In the following table you will find 6 crystals of two elements together with their reflectance at 589 nm, band gap, Fermi velocity and volume per atom. All of these numbers were calculated with r2SCAN in VASP.

| crystal | structure | reflectance at 589 nm (%) | band gap (eV) | mean Fermi velocity (×10⁵ m/s) | volume per atom (Å³) |
|---|---|---|---|---|---|
| HgSe | P6_3/mmc | 26.61 | 0.00 | 1.913 | 29.45 |
| IrPb | NiAs type | 55.82 | 0.00 | 6.717 | 21.10 |
| NbPt | CsCl type | 69.42 | 0.00 | 4.560 | 16.90 |
| Ag3Sn | Imm2 | 75.72 | 0.00 | 10.526 | 18.98 |
| TaPt | CsCl type | 82.67 | 0.00 | 4.571 | 16.85 |
| ZrN | rock salt | 94.56 | 0.00 | 10.388 | 12.07 |

I find the highest reflectance at 589 nm for ZrN, 94.56 %, and the lowest for HgSe, 26.61 %. A larger volume per atom usually goes with a lower reflectance at 589 nm here. Compare Ag3Sn with NbPt. Although Ag3Sn has the larger volume per atom, 18.98 Å³ against 16.90 Å³, its reflectance at 589 nm of 75.72 % is higher than that of NbPt, 69.42 %.